### Computed band gaps for crystals that contain germanium

Calculations with WC, run in PySCF 2.15.1, provide the band gaps of the 8 crystals that contain germanium below. The crystal structures come from an earlier relaxation with a different method, r2SCAN. The calculations do not produce the mean atomic mass. The formula alone determines it.

| crystal | band gap (eV) | mean atomic mass (u) |
|---|---|---|
| Si5GeN8 (Pm) | 4.04 | 23.2 |
| Si7Ge (P3m1) | 0.49 | 33.7 |
| SiGe (I2_12_12_1) | 0.31 | 50.4 |
| Hf2GeN4 (P-3m1) | 0.42 | 69.4 |
| TaNb2Ge6 (C222) | 0.00 | 89.2 |
| Ta2NbGe6 (C222) | 0.00 | 99.0 |
| PtGe2 (Pnnm) | 0.00 | 113.4 |
| PtGe2 (P6/mmm) | 0.00 | 113.4 |

A mean band gap of 1.61 eV holds for the 3 crystals that contain silicon, against 0.08 eV for the rest. A higher mean atomic mass generally goes along with a smaller band gap in this table, although the trend is not strict. Against the trend, the band gap of Hf2GeN4 is larger than that of SiGe, 0.42 eV against 0.31 eV, although its mean atomic mass is higher, 69.4 u against 50.4 u.